With vdW-DF-C09 in SIESTA, the volume per atom, density of states near the Fermi level and maximum zone-centre phonon frequency without LO shift were calculated for 8 crystals of the CsCl type. The results are listed in the table.

```
crystal  volume per atom (Å³)  DOS within 0.2 eV of the Fermi level (states/eV per atom)  max. phonon at Γ, no LO shift (cm⁻¹)
AgPb                   23.123                                                       0.34                                 95.77
AgSn                   21.619                                                       0.35                                106.07
InAg                   20.371                                                       0.39                                115.09
MgAg                   17.767                                                       0.28                                232.33
WMo                    15.646                                                       0.51                                190.90
LiAg                   14.956                                                       0.29                                349.32
CoPt                   13.256                                                       1.77                                190.78
RuSi                   12.487                                                       0.12                                235.19
```

At the top of the range in maximum zone-centre phonon frequency without LO shift stands LiAg, with 349.32 cm⁻¹. At the bottom stands AgPb, with 95.77 cm⁻¹. A tendency is seen between volume per atom and maximum zone-centre phonon frequency without LO shift. Where the volume per atom is larger, the maximum zone-centre phonon frequency without LO shift is mostly lower. MgAg is an exception. Its volume per atom is larger than that of CoPt (17.767 Å³ against 13.256 Å³). Yet its maximum zone-centre phonon frequency without LO shift, 232.33 cm⁻¹, is higher than that of CoPt, 190.78 cm⁻¹.